This table presents the band gaps of 12 crystals that contain tantalum. The values were computed with PBE using CP2K 2026.2. The underlying structures are those obtained from an earlier relaxation with LDA. The mean atomic mass is obtained from the formula, not from the computational results.

| crystal | structure | mean atomic mass (u) | band gap (eV) |
|---|---|---|---|
| TaAlGe2O8 | I-4m2 | 40.1 | 4.0 |
| TaMoN2 | P-3m1 | 76.2 | 0.0 |
| TaAl2Ni | I-4m2 | 73.4 | 0.0 |
| NaLiTaNbO6 | R3 | 40.0 | 3.3 |
| ScTaO4 | P2/c | 48.3 | 4.3 |
| HfTaNbC3 | I4mm | 81.4 | 0.0 |
| Ta2O5 | Pbam | 63.1 | 3.0 |
| Ta2Nb2AsP3 | C2 | 89.4 | 0.0 |
| Ca2TaBiO6 | I4/m | 56.6 | 2.5 |
| LiTaO3 | R3c | 47.2 | 3.9 |
| Ti2Ta2PN3 | I4/mmm | 66.3 | 0.0 |
| TaAlSi2O8 | I-4m2 | 32.7 | 4.1 |

- A larger band gap is usually accompanied by a lower mean atomic mass in this table.
- An exception is ScTaO4 compared with NaLiTaNbO6. Its band gap is larger: 4.3 eV versus 3.3 eV. Its mean atomic mass is higher: 48.3 u versus 40.0 u.
- A mean band gap of 3.6 eV is found for the 7 entries that contain oxygen, against 0.0 eV for the rest of the table.

With PBE, band gaps typically come out smaller than measured. Such calculations leave open whether every crystal listed can be made. Some exist only on paper.